**Calculated volume per atom and formation energy of crystals of three elements**

The following table collects calculated values of the volume per atom and formation energy for 7 crystals of three elements. Each value was obtained with PET-OMat-S, as implemented in UPET 0.3.1.

```
crystal   structure  volume per atom (Å³)  formation energy (eV/atom)
ZnAsS          Pnma                 22.70                     -0.2988
Si4Ge3C        Amm2                 18.57                      0.2476
LuCoRh         Imma                 15.95                     -0.5515
HfGe2N4          Pm                 14.15                     -0.5134
Al4NiRu3      Im-3m                 13.18                     -0.6861
TiV2C          Cmcm                 11.62                     -0.3999
TaNb2N3        C2/m                 10.87                     -1.0855
```

The volume per atom ranges from 10.87 Å³ for TaNb2N3 to 22.70 Å³ for ZnAsS. In general, the volume per atom rises with the formation energy, though not in every case. TiV2C and LuCoRh run against this tendency. TiV2C has the higher formation energy (-0.3999 eV/atom against -0.5515 eV/atom), yet its volume per atom is smaller (11.62 Å³ against 15.95 Å³).